# Formation energy, density and lattice parameter a across crystals of space group P3m1

Below are calculated formation energy, density and lattice parameter a for 10 crystals of space group P3m1. Method: PBE+D3(BJ), program: GPAW 26.7.0. The mean atomic mass is simply taken from each formula and isn't part of the calculated results.

| crystal | mean atomic mass (u) | formation energy (eV/atom) | density (g/cm³) | a (Å) |
|---|---|---|---|---|
| Sb8Se3S | 103.59 | -0.121 | 6.4 | 4.087 |
| Sb2TeSe | 112.52 | -0.158 | 6.5 | 4.182 |
| Al3Ga5Te8 | 90.65 | -0.306 | 5.0 | 4.067 |
| HfTaVTe6 | 130.66 | -0.464 | 8.4 | 3.713 |
| NbWTeSe3 | 106.88 | -0.565 | 8.3 | 3.386 |
| WMo3TeSe7 | 96.01 | -0.593 | 7.9 | 3.301 |
| TiPtSe3S | 85.32 | -0.785 | 7.0 | 3.603 |
| Nb2Mo2Se7S | 80.21 | -0.792 | 6.6 | 3.333 |
| VW3Se3S5 | 83.31 | -0.829 | 7.6 | 3.199 |
| ZrW3Se4S4 | 90.57 | -0.843 | 7.7 | 3.295 |

Crystals with a larger lattice parameter a mostly have a higher formation energy as well, though not in every case. This does not hold for Sb2TeSe and Sb8Se3S, though: the lattice parameter a of Sb2TeSe is larger (4.182 Å compared with 4.087 Å), yet its formation energy is lower than that of Sb8Se3S (-0.158 eV/atom compared with -0.121 eV/atom). The 4 crystals that contain tungsten have a mean lattice parameter a of 3.295 Å, the others one of 3.831 Å.